## Crystals that contain nitrogen: density and mean nearest-neighbour distance

Calculations with LDA in the unnamed code supply the density and mean nearest-neighbour distance of 16 crystals that contain nitrogen, and these values make up the table below.

\begin{tabular}{lrr}
\hline
crystal & density (g/cm³) & mean nearest-neighbour distance (Å) \\
\hline
TiNbN2 (P4/mmm) & 7.2 & 2.13 \\
AlN (WC type) & 4.0 & 2.06 \\
Al3BN4 (P-43m) & 3.4 & 1.72 \\
Th2CoN3 (Immm) & 11.6 & 2.09 \\
ZrTi4Nb3N8 (R3m) & 7.1 & 2.12 \\
HfWCN (P31m) & 14.9 & 2.19 \\
Al2In4PN5 (P3m1) & 5.7 & 2.04 \\
Nb4CN3 (P-6m2) & 8.3 & 2.17 \\
WMo3N4 (P-6m2) & 11.3 & 2.14 \\
W3Mo5N8 (Pm) & 12.2 & 2.13 \\
AlN (NiAs type) & 4.1 & 2.02 \\
LiS3N (R-3c) & 2.5 & 1.82 \\
TaN (wurtzite) & 12.9 & 1.96 \\
Mn6NiIrN2 (P4/mmm) & 10.3 & 1.97 \\
AlN (zinc blende) & 3.3 & 1.88 \\
AlBN2 (P3m1) & 3.4 & 1.63 \\
\hline
\end{tabular}

- Among these crystals, HfWCN has the highest density and LiS3N the lowest.
- A higher density is generally accompanied by a larger mean nearest-neighbour distance in this table.
- The tendency does not hold in every case. Compare TaN and TiNbN2: the former has the higher density (12.9 g/cm³ against 7.2 g/cm³), but its mean nearest-neighbour distance is smaller (1.96 Å against 2.13 Å).
- A second exception is found in Th2CoN3 and Nb4CN3: Th2CoN3 has the higher density (11.6 g/cm³ against 8.3 g/cm³), yet its mean nearest-neighbour distance of 2.09 Å is smaller than that of Nb4CN3, which is 2.17 Å.